Calculations with PBE+D3(BJ) in VASP provide the Young's modulus, Poisson's ratio and band gap of 6 crystals of space group P2/m, which are set out in the table below.

| crystal | Young's modulus (GPa) | Poisson's ratio | band gap (eV) |
|---|---|---|---|
| HfNbS4 | 85.4 | 0.192 | 0.0 |
| ZrSnSe2S2 | 48.5 | 0.273 | 0.0 |
| ZrPtSn2Se8 | 42.4 | 0.293 | 0.0 |
| ZnCdCl4 | 28.4 | 0.298 | 3.7 |
| CaZnCl4 | 27.3 | 0.287 | 3.8 |
| ScAgBr4 | 18.3 | 0.318 | 1.3 |

Broadly speaking, the Young's modulus falls as the band gap rises in this set, so that crystals with a larger band gap mostly show a lower Young's modulus. ZnCdCl4 runs against this tendency: its band gap of 3.7 eV is larger than that of ScAgBr4 (1.3 eV), yet its Young's modulus, 28.4 GPa, is higher than the 18.3 GPa found for ScAgBr4.

Measured band gaps are, as a rule, larger than those calculated with PBE+D3(BJ).